## Layer spacing and minimum direct gap of sheets that contain nitrogen from calculation

In what follows, 6 sheets that contain nitrogen are compared by their layer spacing and minimum direct gap, all calculated with rev-vdW-DF2 in Quantum ESPRESSO.

```
crystal                 form  layer spacing (Å)  minimum direct gap (eV)
Ge2IN               2 layers             9.6396                    0.993
Ge2NCl              2 layers            10.1331                    1.154
MoSiH4N2            2 layers             4.5912                    1.974
ZrNCl               2 layers             9.2414                    2.111
SnH4N2F2            2 layers             4.9105                    3.286
BN        parallel, N over B             3.2977                    4.504
```

Where the minimum direct gap is larger, the layer spacing is usually smaller. An exception appears with Ge2NCl and Ge2IN. Although Ge2NCl has the larger minimum direct gap (1.154 eV against 0.993 eV), its layer spacing of 10.1331 Å is larger than the 9.6396 Å of Ge2IN. Of the crystals listed, BN has the largest minimum direct gap, 4.504 eV, and Ge2IN the smallest, 0.993 eV.